The table lists the substitution energy and change in volume per atom of 10 germanium-doped crystals that contain oxygen, calculated with PET-MAD-S 1.6 in UPET 0.3.1.

| crystal | crystal structure | defect | substitution energy (eV) | change in volume (%) |
|---|---|---|---|---|
| Al2Ga2SiO8 | C2/m | Ge-doped, cell of 26 atoms | 2.52 | 0.13 |
| GaBiTeO6 | P312 | Ge-doped, cell of 54 atoms | 0.62 | 0.18 |
| NaAlO2 | R-3m | Ge-doped, cell of 64 atoms | 5.20 | 1.13 |
| Ta2O5 | Cmmm | Ge-doped, +0.8% biaxial strain in the (001) plane, cell of 42 atoms | 6.50 | −0.67 |
| RuO2 | P4_2/mnm | Ge-doped, cell of 24 atoms | −1.16 | −0.97 |
| BaBiO3 | R-3 | Ge-doped, cell of 30 atoms | −1.38 | −4.64 |
| Ba2In2O5 | Ima2 | Ge-doped, cell of 36 atoms | 0.57 | −2.03 |
| Ba3SnO | Pm-3m | Ge-doped, cell of 35 atoms | 0.80 | −0.78 |
| AlGaO3 | R3c | Ge-doped, cell of 40 atoms | 4.84 | 0.78 |
| InAgO2 | P6_3/mmc | Ge-doped, cell of 32 atoms | 0.56 | −2.24 |

As a tendency, the change in volume per atom is larger for the crystals with a higher substitution energy. Ge-doped Ta2O5 does not follow this tendency: its substitution energy is higher than that of Ge-doped GaBiTeO6 (6.50 eV compared with 0.62 eV), yet its change in volume per atom is smaller (−0.67 % compared with 0.18 %). Of the crystals listed, Ge-doped NaAlO2 has the largest change in volume per atom (1.13 %) and Ge-doped BaBiO3 the smallest (−4.64 %).

All defects are treated as neutral. Their energies are given for atoms exchanged with the pure elements.